# Results for crystals that contain platinum: electron mean free path at 300 K, longitudinal speed of sound and Poisson's ratio

I ran PBEsol calculations in the unnamed plane-wave code for 12 crystals that contain platinum, and the table gives the resulting electron mean free path at 300 K, longitudinal speed of sound and Poisson's ratio.

```
crystal	electron mean free path at 300 K (nm)	longitudinal speed of sound (km/s)	Poisson's ratio
Cu5Pt3 (R-3m)	14.44	4.618	0.349
Pt2B (Pnnm)	10.75	4.416	0.387
Cu6PtRh (P-6m2)	13.62	4.712	0.389
PdPtSi2 (Pmc2_1)	8.55	5.291	0.321
Pt7Sb (Fm-3m)	2.85	3.961	0.420
Pt7Sn (Fm-3m)	3.98	4.117	0.393
Ni2Pt2SiGe (P4mm)	28.05	4.826	0.374
Pd5Pt3 (R-3m)	6.36	4.553	0.371
Cu2PtRh (P4mm)	6.30	4.918	0.333
TiCu4Pt (F-43m)	13.03	5.194	0.323
CoPtSi2 (Pmc2_1)	7.95	5.879	0.289
AuPt (R-3m)	26.20	3.838	0.392
```

There was no clear trend between the electron mean free path at 300 K and the Poisson's ratio in this set.